The Poisson's ratio, elastic constant C13 and longitudinal speed of sound below were calculated for 8 crystals that contain carbon with PET-OMAD-S, using UPET.

```
crystal      structure  Poisson's ratio  C13 (GPa)  longitudinal speed of sound (km/s)
Zr2HfCN2          P3m1             0.24      153.9                                 6.8
Nb2V2WC5          R-3m             0.28      220.4                                 7.5
SrHfB4C4          P4/m             0.22       53.5                                 7.6
Si13C               R3             0.25       50.0                                 8.5
SiC7              P3m1             0.13       30.2                                14.9
TaNbC2           P-4m2             0.37      187.7                                 5.8
Hf2Nb2CN3         P4mm             0.24       92.4                                 6.5
Zr2Ta3Si2C3        R3m             0.35      141.5                                 5.2
```

The highest Poisson's ratio belongs to TaNbC2 (0.37), the lowest to SiC7 (0.13). The longitudinal speed of sound is mostly lower where the Poisson's ratio is higher. Against this tendency, the Poisson's ratio of Nb2V2WC5 exceeds that of Hf2Nb2CN3 (0.28 against 0.24), while its longitudinal speed of sound is higher: 7.5 km/s against 6.5 km/s.